Crystals that contain hafnium: calculated mean nearest-neighbour distance and density

The mean nearest-neighbour distance and density of 12 crystals that contain hafnium have been calculated with PBEsol, using VASP 6.6.1. The results are collected in the following table. The mean atomic mass is included for reference and follows from the formula rather than from the calculations.

```
crystal      structure  mean nearest-neighbour distance (Å)  density (g/cm³)  mean atomic mass (u)
Hf2Ag             Cmmm                               2.9629             13.2                   155
HfCd2         P6_3/mmc                               2.8878             11.1                   134
HfAu2           I4/mmm                               2.8702             17.7                   191
Hf2VNi          P4/mmm                               2.7493             12.0                   117
Zr2HfN3           Cmmm                               2.2547              9.6                    67
ZrHf3NbC3N2       Imm2                               2.2456             11.1                    78
HfTa2C3           Immm                               2.2362             14.1                    96
HfTa2Nb2C5        R-3m                               2.2273             11.7                    79
HfTaC              R3m                               2.1917             14.0                   124
HfSnPb2O6         Pmm2                               2.1307              9.7                    81
HfCrRuN3          I4mm                               2.0609             10.4                    62
HfTiVWO8            P2                               1.9390              6.7                    49
```

For HfAu2 a density of 17.7 g/cm³ was obtained, the highest in the set, and for HfTiVWO8 one of 6.7 g/cm³, the lowest. Where the mean atomic mass is higher, the density is mostly higher too. An exception is found in HfCd2 and HfTa2C3: the mean atomic mass of HfCd2 is higher (134 u against 96 u), yet its density is lower (11.1 g/cm³ against 14.1 g/cm³). HfCd2 is the less dense of the two, although its atoms are heavier. This is explained by the room they take up: the volume per atom is 20.142 Å³ for HfCd2, against 11.316 Å³ for HfTa2C3. Since density is the mean atomic mass divided by the volume per atom, the larger volume outweighs the higher mass.